### Density and volume per atom for a set of crystals of two elements

In this exercise we work with 15 crystals of two elements, whose density and volume per atom were computed at the r2SCAN level in the unnamed code. Unlike the other columns, the mean atomic mass comes from the chemical formula, not from the calculations.

| crystal | density (g/cm³) | volume per atom (Å³) | mean atomic mass (u) |
|---|---|---|---|
| GeSn2 (P-3m1) | 5.53 | 31.04 | 103 |
| CaPb (P4/mmm) | 6.98 | 29.41 | 124 |
| PbS (Cmc2_1) | 7.17 | 27.73 | 120 |
| CaS (rock salt) | 2.59 | 23.11 | 36 |
| ZnSe (I-4m2) | 5.27 | 22.76 | 72 |
| SnO2 (P6_422) | 3.67 | 22.72 | 50 |
| SbP (CsCl type) | 6.20 | 20.46 | 76 |
| OsSe (zinc blende) | 10.93 | 20.45 | 135 |
| Ca2C (antifluorite) | 2.50 | 20.41 | 31 |
| Zr3O (P6_322) | 6.69 | 17.98 | 72 |
| SiO2 (R32) | 2.09 | 15.92 | 20 |
| Al3Cu (Cu3Au type) | 4.08 | 14.71 | 36 |
| CuF (P6_3/mmc) | 5.06 | 13.55 | 41 |
| Fe2Rh (cubic Laves) | 9.26 | 12.82 | 72 |
| CuO2 (fluorite) | 5.66 | 9.35 | 32 |

If the rows are compared pairwise, the one with the higher mean atomic mass usually also has the higher density. SnO2 runs against this trend. Its mean atomic mass is higher than that of CuO2 (50 u against 32 u), yet its density is lower (3.67 g/cm³ against 5.66 g/cm³). Density is the mean atomic mass divided by the volume per atom. For SnO2 the volume per atom is 22.72 Å³, against 9.35 Å³ for CuO2, which is enough to make SnO2 the less dense crystal even though its atoms are heavier. At the top of the range stands OsSe, with a density of 10.93 g/cm³. At the bottom stands SiO2, with 2.09 g/cm³.